## Crystals with the zinc-blende structure: band gap, density and mean nearest-neighbour distance

Here are band gap, density and mean nearest-neighbour distance for 8 crystals with the zinc-blende structure. Every value was calculated with PBEsol+D3(BJ)-ATM, using the unnamed code.

```
crystal  band gap (eV)  density (g/cm³)  mean nearest-neighbour distance (Å)
HgSe              0.00             8.28                               2.6312
HgTe              0.00             8.17                               2.7879
GaN               1.79             6.20                               1.9385
ZnTe              1.40             5.93                               2.5983
AlSb              1.09             4.35                               2.6414
AlAs              1.30             3.79                               2.4375
AlN               3.20             3.29                               1.8863
BeS               2.86             2.46                               2.0793
```

Crystals with a larger mean nearest-neighbour distance mostly have a smaller band gap, though not in every case. ZnTe goes against this: its mean nearest-neighbour distance is larger than that of AlAs (2.5983 Å against 2.4375 Å), yet its band gap is larger, 1.40 eV against 1.30 eV. Take HgSe and ZnTe: almost equal in mean nearest-neighbour distance, at 2.6312 Å and 2.5983 Å, but clearly apart in band gap, at 0.00 eV and 1.40 eV.